For 8 point defects in crystals that contain vanadium we have calculated the maximum atomic spin moment and density of states near the Fermi level with LDA, and the runs were done in SIESTA. The results are tabulated below. The geometries used here come from an earlier relaxation with PBE+D3(BJ).

```
crystal   crystal structure                                                                      defect  max. spin moment of an atom (μB)  DOS within 0.4 eV of the Fermi level (states/eV per atom)
VWSeS3                 P3m1                                                  Cr-doped, cell of 24 atoms                              0.04                                                       0.35
VMoS4                 P-6m2                                                  As-doped, cell of 24 atoms                              0.04                                                       0.46
NbVSnS6                  Cm                          S vacancy (next to 2 Sn and 1 V), cell of 26 atoms                              0.00                                                       0.49
VWS4                   Amm2  V-on-W antisite, −3% biaxial strain in the (10-10) plane, cell of 24 atoms                              0.07                                                       0.50
VWSe2S2                P3m1                                                  Sb-doped, cell of 24 atoms                              0.49                                                       0.53
VSbS4                 P-6m2                                                  Ge-doped, cell of 24 atoms                              0.32                                                       0.59
VMoSe2S2               P3m1                                                  Bi-doped, cell of 24 atoms                              0.40                                                       0.60
ZrVS4                 P-6m2          Cl-doped, +1% biaxial strain in the (0001) plane, cell of 24 atoms                              0.55                                                       0.61
```

Density of states near the Fermi level and maximum atomic spin moment broadly go together here: a higher density of states near the Fermi level usually comes with a larger maximum atomic spin moment. Compare the S vacancy in NbVSnS6 and Cr-doped VWSeS3. Although the S vacancy in NbVSnS6 has the higher density of states near the Fermi level (0.49 states/eV per atom, with 0.35 states/eV per atom for Cr-doped VWSeS3), its maximum atomic spin moment is smaller, at 0.00 μB against 0.04 μB.

Density of states near the Fermi level runs from 0.35 states/eV per atom for Cr-doped VWSeS3 up to 0.61 states/eV per atom for Cl-doped ZrVS4. Taking only the 3 crystals that contain tungsten gives a mean density of states near the Fermi level of 0.46 states/eV per atom. The rest of the table gives 0.55 states/eV per atom.